The values below are density of states near the Fermi level and Fermi velocity of 13 crystals of space group P4/mmm, computed with PBE as implemented in GPAW. A prior relaxation with PBEsol provided the crystal structures for these calculations. The mean atomic mass is not a calculated result but follows from the formula.

| crystal | mean atomic mass (u) | DOS within 0.2 eV of the Fermi level (states/eV per atom) | mean Fermi velocity (×10⁵ m/s) |
|---|---|---|---|
| NbSe2F | 67 | 0.39 | 5.62 |
| Tl2PBr | 130 | 0.41 | 6.53 |
| MnZn2Au | 96 | 0.44 | 5.52 |
| In2SbN | 91 | 0.58 | 5.29 |
| TaNbC2 | 74 | 0.34 | 8.64 |
| ScZrCu2 | 66 | 1.10 | 2.69 |
| ScHfCu2 | 88 | 1.11 | 2.60 |
| ZnNi | 62 | 0.30 | 7.25 |
| In2SbAs | 107 | 0.58 | 7.87 |
| In2SbP | 96 | 0.57 | 7.45 |
| InTlBi2 | 184 | 0.51 | 8.91 |
| LaMnGa2 | 83 | 0.81 | 3.06 |
| TiTaCo2 | 87 | 1.16 | 2.77 |

Of all entries, InTlBi2 has the highest Fermi velocity, 8.91 ×10⁵ m/s, and ScHfCu2 the lowest, 2.60 ×10⁵ m/s. In this table, the density of states near the Fermi level tends to fall as the Fermi velocity rises. Compare In2SbAs and NbSe2F: the Fermi velocity is 7.87 ×10⁵ m/s for In2SbAs and 5.62 ×10⁵ m/s for NbSe2F, yet the density of states near the Fermi level of In2SbAs, 0.58 states/eV per atom, is higher than that of NbSe2F, 0.39 states/eV per atom. The 4 crystals that contain indium have a mean Fermi velocity of 7.38 ×10⁵ m/s, the others a mean of 4.96 ×10⁵ m/s. Down one group, with everything else unchanged, the Fermi velocity rises throughout: In2SbN 5.29 ×10⁵ m/s, In2SbP 7.45 ×10⁵ m/s, In2SbAs 7.87 ×10⁵ m/s.